All 8 crystals that contain gallium in the table were run through GPAW with PBE+D3(BJ) to obtain their volume per atom, effective electron mass and band gap.

| crystal | structure | volume per atom (Å³) | electron mass (mₑ) | band gap (eV) |
|---|---|---|---|---|
| Ga7InS8 | P3m1 | 22.21 | 0.19 | 1.341 |
| Ga4SeS3 | P-6m2 | 22.46 | 0.18 | 1.290 |
| Ga3InSe4 | P1 | 23.80 | 0.18 | 0.662 |
| ScGaCl6 | R3 | 24.43 | 1.65 | 3.236 |
| Ga8TeSe7 | P3m1 | 25.28 | 0.10 | 0.565 |
| GaInSeS | Pm | 25.30 | 0.12 | 0.707 |
| Ga6Te2Se3S | P321 | 25.93 | 0.11 | 0.632 |
| GaTe | C2/m | 29.63 | 0.13 | 0.777 |

Sorting by effective electron mass roughly sorts by band gap as well, with a larger effective electron mass usually meaning a larger band gap. Not every pair follows the tendency. The effective electron mass of Ga3InSe4 is larger than that of GaTe (0.18 mₑ versus 0.13 mₑ), while its band gap of 0.662 eV is smaller than the 0.777 eV of GaTe. Range of band gap: from 0.565 eV for Ga8TeSe7 up to 3.236 eV for ScGaCl6.